Record of band gaps for crystals that contain oxygen

For 11 crystals that contain oxygen, the band gaps were calculated with revTPSS using VASP. The results are tabulated below. Structures used here came from an earlier relaxation with LDA. The mean atomic mass in the table was not calculated in these runs. It follows from the formula. These calculations did not show whether all of these crystals can be made. Some of them exist only on paper.

| crystal | band gap (eV) | mean atomic mass (u) |
|---|---|---|
| SiGeO4 (Cmmm) | 3.6 | 27 |
| ZrTiGe2O6 (I4mm) | 1.4 | 38 |
| Sr2ZrTiO6 (Fm-3m) | 2.6 | 41 |
| Li2NbBiO6 (R-3) | 1.7 | 41 |
| ZrTiSn2O6 (P4mm) | 0.9 | 47 |
| Lu2AlGaO6 (P-6m2) | 2.9 | 54 |
| Cr2Ag6BrClO8 (P4mm) | 0.8 | 55 |
| CoHgPd2O4 (C2/m) | 0.0 | 67 |
| CaPt3PbO8 (R3m) | 0.5 | 74 |
| GaAgTeO (R3m) | 0.0 | 80 |
| Cr2Au6BrClO8 (P4mm) | 0.0 | 85 |

In most cases, a crystal with a larger band gap showed a lower mean atomic mass. Lu2AlGaO6 and ZrTiGe2O6 were one exception. Although Lu2AlGaO6 had the larger band gap (2.9 eV, against 1.4 eV for ZrTiGe2O6), its mean atomic mass of 54 u was higher than the 38 u of ZrTiGe2O6.